Band gap and maximum atomic spin moment for crystals of three elements

Each row is one of 9 crystals of three elements. The columns hold band gap and maximum atomic spin moment. The values come from PBE0 calculations run in VASP 6.6.1. The crystal structures were relaxed with PBEsol before these calculations.

```
crystal          structure  band gap (eV)  max. spin moment of an atom (μB)
GdPtSb        half-Heusler            1.4                             6.895
MgMnTe2               P3m1            3.1                             4.492
RbMnH3    cubic perovskite            4.0                             4.401
MnSiN2              Pna2_1            4.8                             4.326
NdBrO                 Cmme            5.3                             2.837
Li2CoCl4              Cmmm            4.1                             2.658
PrClO               P4/nmm            5.1                             1.900
Ni3TeO6                 R3            3.1                             1.717
Ce2AsN                P3m1            1.7                             0.943
```

The maximum atomic spin moment ranges from 0.943 μB for Ce2AsN to 6.895 μB for GdPtSb. Sorting by maximum atomic spin moment gives no clear order in band gap. The 3 crystals that contain oxygen have a mean maximum atomic spin moment of 2.151 μB. The others have a mean of 3.952 μB.